**Calculated maximum atomic spin moment, density of states near the Fermi level and work function, films with (100) faces**

The table below lists the maximum atomic spin moment, density of states near the Fermi level and work function of 15 films with (100) faces, all calculated with PBE in GPAW. The crystal structures had been relaxed with PBEsol before these calculations.

| crystal | crystal structure | film | max. spin moment of an atom (μB) | DOS within 0.2 eV of the Fermi level (states/eV per atom) | work function (eV) |
|---|---|---|---|---|---|
| Ti3BSe2(100) | – | 10 Å, B at the surface | 0.2 | 0.69 | 4.97 |
| Ti3Nb3Se2O10(100) | – | 10 Å, Se at the surface | 0.5 | 0.50 | 5.07 |
| NiPdPt3(100) | – | 8 Å, Ni at the surface | 0.8 | 1.70 | 5.11 |
| PdPt3Ru(100) | – | 8 Å, Ru at the surface | 0.9 | 1.52 | 4.96 |
| NiPd(100) | – | 13 Å, Pd at the surface | 0.9 | 1.54 | 5.05 |
| Fe2TeSe(100) | Pmmn | 7.8 Å | 1.4 | 1.11 | 4.43 |
| CoIr2(100) | Immm | 6.7 Å | 1.6 | 1.30 | 4.64 |
| Co3Ag(100) | Pmmn | 4.1 Å | 1.8 | 1.11 | 4.70 |
| Mn2SiGe(100) | P2_1 | 4.6 Å | 2.8 | 0.66 | 4.36 |
| FeCo(100) | Cmmm | 8.3 Å | 2.8 | 1.02 | 3.42 |
| Mn2As(100) | – | 7 Å, Mn at the surface | 2.9 | 0.71 | 4.07 |
| Mn2RuGe(100) | Ama2 | 6.1 Å | 3.1 | 1.01 | 4.59 |
| MnAs(100) | Pnma | 10.8 Å | 3.1 | 0.54 | 4.76 |
| MnCuAs(100) | P4/nmm | 7.1 Å | 3.2 | 0.62 | 4.30 |
| MnGaFeBi(100) | Pmn2_1 | 4.1 Å | 3.4 | 0.95 | 4.19 |

The largest maximum atomic spin moment in the table was found for MnGaFeBi(100), at 3.4 μB. The smallest maximum atomic spin moment was that of Ti3BSe2(100), at 0.2 μB. The table showed a tendency for the maximum atomic spin moment to be smaller in crystals whose work function was larger. MnAs(100) and Fe2TeSe(100) were one exception. Although MnAs(100) had the larger work function (4.76 eV, against 4.43 eV for Fe2TeSe(100)), its maximum atomic spin moment of 3.1 μB was larger than the 1.4 μB of Fe2TeSe(100). Mn2RuGe(100) and FeCo(100) also went against the trend. Mn2RuGe(100) had the larger work function of the two (4.59 eV against 3.42 eV), but its maximum atomic spin moment was larger, at 3.1 μB against 2.8 μB for FeCo(100). The maximum atomic spin moment of Co3Ag(100) (1.8 μB) differed clearly from that of MnAs(100) (3.1 μB), even though their work function was nearly equal (4.70 eV and 4.76 eV). Averaged over the 6 crystals that contain manganese, the maximum atomic spin moment was 3.1 μB, against 1.2 μB for the rest.